**Table of minimum direct gap and minimum optical phonon frequency, crystals that contain hydrogen**

The table lists the minimum direct gap and minimum optical phonon frequency of 7 crystals that contain hydrogen. All values were calculated with PBE+D3(BJ) in VASP.

```
crystal,structure,minimum direct gap (eV),min. optical phonon at Γ (cm⁻¹)
HC,P-3m1,3.8,1124.3
LiHO,P2_1/m,4.7,191.8
CaHBr,P4/nmm,3.9,85.8
SrHI,P4/nmm,3.2,66.9
Rb3HI2,P4/mmm,3.3,-59.6
LiH2N,Fddd,3.6,-85.8
InAgH4O4,P2/m,0.4,-195.6
```

In most cases, where the minimum optical phonon frequency is higher, the minimum direct gap is larger. Not all pairs follow the trend. SrHI has a higher minimum optical phonon frequency than LiH2N (66.9 cm⁻¹ vs. -85.8 cm⁻¹). Its minimum direct gap is smaller, though: 3.2 eV vs. 3.6 eV. Top of the range in minimum direct gap: LiHO, 4.7 eV. Bottom: InAgH4O4, 0.4 eV. The minus sign on a frequency marks it as imaginary. One imaginary frequency is enough to show that the structure is unstable in this form.